Calculated Poisson's ratio and elastic constant C44 of crystals that contain tungsten

The table lists the Poisson's ratio and elastic constant C44 of 10 crystals that contain tungsten. All values were calculated with PET-MAD-S 1.6 in UPET.

```
crystal           Poisson's ratio  C44 (GPa)
SrWO4 (I4_1/amd)             0.34         21
TiWC (R3m)                   0.36         27
Ba2ZnWS6 (Fm-3m)             0.32         33
KWN2F (P4/mmm)               0.22         76
Cu2WSnO6 (R-3)               0.32         95
TiAl6W (P4/mmm)              0.20        101
WMoC (P3m1)                  0.31        113
Hf3Al2WC2 (P3m1)             0.19        127
WSi2 (I4/mmm)                0.16        182
HfTa2WC4 (R3m)               0.26        205
```

There is a trend. A higher Poisson's ratio tends to go with a lower elastic constant C44. WMoC has a higher Poisson's ratio than KWN2F (0.31 against 0.22). Yet its elastic constant C44 is higher: 113 GPa against 76 GPa.